Calculated density and volume per atom of crystals that contain fluorine

I calculated the density and volume per atom of 19 crystals that contain fluorine with PBEsol, using VASP, and the values are collected below. I list the mean atomic mass for reference. It comes from the formula, not from the calculations.

| crystal | structure | mean atomic mass (u) | density (g/cm³) | volume per atom (Å³) |
|---|---|---|---|---|
| WF2 | CdI2 type | 73.9 | 10.35 | 11.86 |
| PbF2 | CdI2 type | 81.7 | 7.07 | 19.20 |
| CuF | wurtzite | 41.3 | 6.18 | 11.08 |
| BaZnSbF | P4/nmm | 85.9 | 6.05 | 23.58 |
| Cs2TlF3 | P-3m1 | 87.9 | 5.96 | 24.46 |
| Cs2TlF3 | P-6m2 | 87.9 | 5.62 | 25.95 |
| CuF2 | P2_1/c | 33.8 | 5.01 | 11.22 |
| ZnF2 | Pnnm | 34.5 | 4.92 | 11.64 |
| ZnF2 | P4_2/mnm | 34.5 | 4.91 | 11.65 |
| Cs3SbF6 | I4mm | 63.4 | 4.33 | 24.32 |
| BaCaF4 | R-3m | 42.2 | 4.27 | 16.44 |
| K2InTlF6 | Fm-3m | 51.1 | 4.26 | 19.93 |
| SrClF | P4/nmm | 47.4 | 4.07 | 19.30 |
| MgTiF4 | P4/mmm | 24.7 | 3.90 | 10.51 |
| CsK2AlF6 | Fm-3m | 35.2 | 3.15 | 18.57 |
| LiHF2 | P4/mmm | 11.5 | 2.91 | 6.56 |
| NaF | P6_3/mmc | 21.0 | 2.32 | 15.00 |
| KF | zinc blende | 29.0 | 1.93 | 25.02 |
| Mg4H7F | Imm2 | 10.3 | 1.68 | 10.18 |

Crystals with a higher mean atomic mass mostly have a larger volume per atom as well. WF2 and KF go against this. WF2 has the higher mean atomic mass of the two (73.9 u against 29.0 u), but its volume per atom of 11.86 Å³ is smaller than the 25.02 Å³ of KF. I also see the tendency broken for CuF against NaF. With 41.3 u, CuF has a higher mean atomic mass than NaF (21.0 u), while its volume per atom (11.08 Å³) is smaller than that of NaF (15.00 Å³). Taking the 4 crystals that contain caesium separately, I get a mean volume per atom of 23.32 Å³. The other crystals average 14.88 Å³. Cs2TlF3 (P-6m2) has the largest volume per atom in the table (25.95 Å³), and LiHF2 has the smallest volume per atom (6.56 Å³).